**Calculated volume per atom and formation energy for crystals that contain titanium**

The table lists the volume per atom and formation energy of 10 crystals that contain titanium, calculated with LDA in VASP.

| crystal | volume per atom (Å³) | formation energy (eV/atom) |
|---|---|---|
| Hf2TiTaO8 (Pmm2) | 10.2 | -3.55 |
| TiO2 (P4_2/mnm) | 10.1 | -3.45 |
| TiO (P-62m) | 9.8 | -3.04 |
| ZrTiPb2O6 (Pmm2) | 13.2 | -2.75 |
| Hf2Ti2C3N (R3m) | 10.7 | -1.27 |
| HfTi2C3 (I4/mmm) | 10.6 | -0.90 |
| HfTiC2 (P-6m2) | 10.8 | -0.82 |
| Ti4TaNb2Al9 (Pmmm) | 15.6 | -0.36 |
| TiMo3 (P2/m) | 15.0 | -0.13 |
| ZrTiPb2 (Pmma) | 21.5 | -0.11 |

Crystals with a larger volume per atom mostly have a higher formation energy as well. The tendency fails for Hf2TiTaO8 and TiO. Although Hf2TiTaO8 has the larger volume per atom, 10.2 Å³ against 9.8 Å³, its formation energy of -3.55 eV/atom is lower than the -3.04 eV/atom of TiO. Split by whether they contain oxygen, the crystals differ in mean formation energy: -3.20 eV/atom for those 4, -0.60 eV/atom for the others.